VASP 6.6.1 was used with HSE06 to calculate the band gaps of the 11 crystals that contain selenium tabulated below. The calculations use structures previously relaxed with a different method, PBEsol. The column giving mean atomic mass is obtained from each formula and is not an outcome of the calculations. Calculations of this kind cannot tell whether every crystal listed here can be made. Some are known only as theoretical structures.

```
crystal	structure	mean atomic mass (u)	band gap (eV)
Zn2Pb6Te5Se3	Amm2	140.6	0.3
Pb4Se3S	Pm-3m	137.2	0.5
Zn2Cd3Hg3Se8	Cmm2	106.3	1.1
In2SeS	Pmn2_1	85.2	1.4
HgAl2Se4	I-4	81.5	2.5
Zn5TeSeS3	Imm2	63.0	2.2
RbLiSe	P4/nmm	57.1	3.5
Al2GaInSe2S4	Pm	52.5	1.8
CsK3SeS5	Cm	48.9	2.3
ZnCd3Se4O12	P-1	45.5	4.8
NaLi7Se4	P-43m	32.3	3.9
```

On the whole, band gap and mean atomic mass move in opposite directions: where the band gap is larger, the mean atomic mass tends to be lower. The trend does not hold for HgAl2Se4 and Al2GaInSe2S4. Although HgAl2Se4 has the larger band gap of the two (2.5 eV versus 1.8 eV), its mean atomic mass of 81.5 u is higher than that of Al2GaInSe2S4 (52.5 u). Of the crystals listed, Zn2Pb6Te5Se3 has the smallest band gap (0.3 eV) and ZnCd3Se4O12 the largest (4.8 eV).